**Calculated change in volume per atom, density of states near the Fermi level and distance to the site's neighbours of molybdenum-doped crystals**

The table lists the change in volume per atom, density of states near the Fermi level and distance to the site's neighbours of 9 molybdenum-doped crystals, calculated with PBEsol in VASP.

```json
[
  {"crystal": "HfB2", "crystal structure": "P6/mmm", "defect": "Mo-doped, cell of 24 atoms", "change in volume (%)": -1.598, "DOS within 0.4 eV of the Fermi level (states/eV per atom)": 0.17, "mean distance to neighbours (Å)": 2.4683},
  {"crystal": "Re", "crystal structure": "hcp", "defect": "Mo-doped, cell of 36 atoms", "change in volume (%)": 0.200, "DOS within 0.4 eV of the Fermi level (states/eV per atom)": 0.85, "mean distance to neighbours (Å)": 2.7593},
  {"crystal": "VAlC2", "crystal structure": "P3m1", "defect": "Mo-doped, cell of 32 atoms", "change in volume (%)": 0.821, "DOS within 0.4 eV of the Fermi level (states/eV per atom)": 0.34, "mean distance to neighbours (Å)": 2.0299},
  {"crystal": "V", "crystal structure": "bcc", "defect": "Mo-doped, cell of 32 atoms", "change in volume (%)": 0.522, "DOS within 0.4 eV of the Fermi level (states/eV per atom)": 1.55, "mean distance to neighbours (Å)": 2.5787},
  {"crystal": "HfTiSi3Ge", "crystal structure": "Cm", "defect": "Mo-doped, cell of 24 atoms", "change in volume (%)": -0.229, "DOS within 0.4 eV of the Fermi level (states/eV per atom)": 0.38, "mean distance to neighbours (Å)": 2.6811},
  {"crystal": "Hf2CN", "crystal structure": "C2/m", "defect": "Mo-doped, cell of 32 atoms", "change in volume (%)": -0.867, "DOS within 0.4 eV of the Fermi level (states/eV per atom)": 0.22, "mean distance to neighbours (Å)": 2.2879},
  {"crystal": "Hf3Nb2Al3", "crystal structure": "P6_3/mcm", "defect": "Mo-doped, cell of 32 atoms", "change in volume (%)": -0.579, "DOS within 0.4 eV of the Fermi level (states/eV per atom)": 0.70, "mean distance to neighbours (Å)": 2.6999},
  {"crystal": "ZrHf", "crystal structure": "WC type", "defect": "Mo-doped, cell of 36 atoms", "change in volume (%)": -1.037, "DOS within 0.4 eV of the Fermi level (states/eV per atom)": 1.06, "mean distance to neighbours (Å)": 3.0924},
  {"crystal": "TaNb2CN2", "crystal structure": "P3m1", "defect": "Mo-doped, cell of 24 atoms", "change in volume (%)": -0.634, "DOS within 0.4 eV of the Fermi level (states/eV per atom)": 0.31, "mean distance to neighbours (Å)": 2.1872}
]
```

The distance to the site's neighbours of Mo-doped ZrHf, 3.0924 Å, is the maximum of the set. The minimum, 2.0299 Å, belongs to Mo-doped VAlC2. A higher density of states near the Fermi level is mostly accompanied by a larger distance to the site's neighbours. For Mo-doped VAlC2 and Mo-doped HfB2 the trend does not hold: Mo-doped VAlC2 has the higher density of states near the Fermi level (0.34 states/eV per atom, 0.17 states/eV per atom for Mo-doped HfB2), and its distance to the site's neighbours of 2.0299 Å is smaller than the 2.4683 Å of Mo-doped HfB2. A second exception is Mo-doped V against Mo-doped Re: the density of states near the Fermi level of Mo-doped V is higher (1.55 states/eV per atom against 0.85 states/eV per atom), yet its distance to the site's neighbours is smaller (2.5787 Å against 2.7593 Å). Crystals that contain carbon (3 in total) show a mean distance to the site's neighbours of 2.1683 Å, compared with 2.7133 Å for the others.